## Crystals of three elements and their calculated volume per atom and density

For this part of the work we calculated the volume per atom and density of 9 crystals of three elements, using LDA as implemented in CP2K, and the results are collected in the table below. The mean atomic mass in the table is not a result of the calculations but follows directly from the formula.

```
crystal  structure  mean atomic mass (u)  volume per atom (Å³)  density (g/cm³)
NaBiTe2   I4_1/amd                   122                 30.81              6.6
PbSO        P4/nmm                    85                 16.59              8.5
Sn3PbO4       I4mm                    78                 17.24              7.6
GaBAs2       I-42d                    58                 17.19              5.6
ZnSnO2          Pm                    54                 14.36              6.2
VInO4         Cmmm                    38                 11.00              5.8
InB2N3        C2/m                    30                 10.24              4.8
Na2SeO4       Fddd                    27                 13.22              3.4
B3AsN2        Imm2                    23                  7.94              4.7
```

In most cases, the crystals whose mean atomic mass is higher are also those whose density is higher. Against this trend, NaBiTe2 combines a higher mean atomic mass than PbSO (122 u versus 85 u) with a density that is lower (6.6 g/cm³ versus 8.5 g/cm³). That NaBiTe2 is less dense than PbSO even though its atoms are heavier follows from the volume per atom, 30.81 Å³ for NaBiTe2 against 16.59 Å³ for PbSO. With density given by mass over volume per atom, the larger volume of NaBiTe2 settles the comparison.